## Calculated minimum direct gaps for crystals that contain sulfur

I calculated the minimum direct gaps of 11 crystals that contain sulfur with LDA in CP2K 2026.2, and the table below lists the results. The crystal structures were relaxed beforehand with PBE+D3(BJ), not with the method used here. The mean atomic mass is determined by the formula and is not a computed result.

```
crystal,structure,mean atomic mass (u),minimum direct gap (eV)
In2SeS,R3m,85.17,0.23
Mo2TeSe2S,P3m1,84.92,0.83
Sn5Se9S,P3m1,89.09,0.64
ZrSeS,P3m1,67.42,1.12
As2S3,P-1,49.20,1.65
SnSeS,P3m1,76.58,0.63
InS,P6_3/mmc,73.44,0.54
Mo4TeSe4S3,Pm,76.96,1.09
In8Se5S3,P3m1,88.10,0.19
Sn2SeS3,P2_1/m,68.76,0.82
GaS,R-3m,50.89,1.10
```

The minimum direct gap ranges from 0.19 eV for In8Se5S3 to 1.65 eV for As2S3. There is a tendency for the minimum direct gap to be smaller in crystals whose mean atomic mass is higher, but it does not hold for every pair. An exception I find is Mo2TeSe2S, whose mean atomic mass (84.92 u) is higher than that of InS (73.44 u) while its minimum direct gap (0.83 eV) is larger than that of InS (0.54 eV).